### Transverse speed of sound, Young's modulus and volume per atom computed for elemental crystals

Calculated quantities: transverse speed of sound, Young's modulus and volume per atom. Set: 11 elemental crystals. Method: rev-vdW-DF2. Program: CP2K 2026.2.

\begin{tabular}{lrrr}
\hline
crystal & transverse speed of sound (km/s) & Young's modulus (GPa) & volume per atom (Å³) \\
\hline
Re (fcc) & 3.024 & 491.0 & 14.79 \\
Nb (bcc) & 1.734 & 73.7 & 18.02 \\
Sr (hcp) & 1.586 & 16.7 & 55.37 \\
Ti (P6/mmm) & 3.541 & 152.5 & 16.79 \\
C (Ia-3) & 12.012 & 1059.2 & 5.65 \\
W (bcc) & 2.840 & 398.0 & 15.93 \\
Si (diamond) & 5.325 & 157.0 & 20.32 \\
Ge (diamond) & 2.873 & 99.5 & 24.09 \\
Sn (diamond) & 1.920 & 48.8 & 37.24 \\
Al (fcc) & 3.137 & 70.2 & 16.58 \\
C (diamond) & 12.194 & 1109.5 & 5.72 \\
\hline
\end{tabular}

The largest volume per atom in the table belongs to Sr (55.37 Å³), the smallest to C (Ia-3) (5.65 Å³). Crystals with a higher Young's modulus mostly have a smaller volume per atom. Compare Si (Young's modulus 157.0 GPa, volume per atom 20.32 Å³) with Al (Young's modulus 70.2 GPa, volume per atom 16.58 Å³). Here the crystal with the higher Young's modulus has the larger volume per atom.